## Results for crystals of two elements: volume per atom, formation energy, bulk modulus and density

The table below lists the volume per atom, formation energy, bulk modulus and density of 10 crystals of two elements, which I calculated with PBEsol in the unnamed code.

| crystal | structure | volume per atom (Å³) | formation energy (eV/atom) | bulk modulus (GPa) | density (g/cm³) |
|---|---|---|---|---|---|
| SnC7 | P-43m | 8.0 | 1.306 | 283 | 5.29 |
| TaRh | P4/nmm | 15.8 | -0.401 | 235 | 14.95 |
| CeO2 | fluorite | 13.1 | -3.503 | 192 | 7.27 |
| InAu | NiAs type | 21.9 | -0.225 | 90 | 11.82 |
| ThBi | Imma | 29.4 | -0.374 | 73 | 12.44 |
| Sn3Sb | I-42d | 27.3 | -0.017 | 57 | 7.27 |
| BaGe5 | P6/mmm | 22.0 | -0.249 | 55 | 6.29 |
| Ga3In5 | Fmmm | 22.8 | 0.043 | 49 | 7.14 |
| BaPb5 | P6/mmm | 31.9 | -0.276 | 38 | 10.18 |
| InBi | zinc blende | 37.9 | 0.054 | 36 | 7.08 |

The lowest bulk modulus in this set is that of InBi (36 GPa), and the highest is that of SnC7 (283 GPa). The volume per atom and the bulk modulus mostly move in opposite directions in this table: a larger volume per atom usually goes with a lower bulk modulus. For ThBi and BaGe5, the trend is reversed: ThBi has the larger volume per atom of the two (29.4 Å³ and 22.0 Å³), but the bulk modulus of ThBi (73 GPa) is higher than that of BaGe5 (55 GPa).